The table below gives longitudinal speed of sound, isotopically pure lattice thermal conductivity at 300 K and lattice parameter a for 6 crystals with the rock-salt structure, all calculated with PET-MAD-S 1.6 using UPET.

```
crystal  longitudinal speed of sound (km/s)  lattice thermal conductivity at 300 K, single isotopes (W/(m K))   a (Å)
CaTe                                  4.208                                                              8.88  6.3861
MgSe                                  5.543                                                             10.99  5.4762
LiF                                   7.226                                                             14.32  4.0053
CaSe                                  5.094                                                             15.95  5.9436
NaF                                   5.873                                                             20.99  4.5972
CaO                                   7.931                                                             27.43  4.7984
```

The highest longitudinal speed of sound in the table belongs to CaO (7.931 km/s), the lowest to CaTe (4.208 km/s). As a rule, the higher the longitudinal speed of sound, the smaller the lattice parameter a, although the trend is not strict. One case against the trend: for CaO the longitudinal speed of sound is 7.931 km/s and the lattice parameter a is 4.7984 Å, for LiF the longitudinal speed of sound is 7.226 km/s and the lattice parameter a is 4.0053 Å. The higher longitudinal speed of sound here comes with the larger lattice parameter a.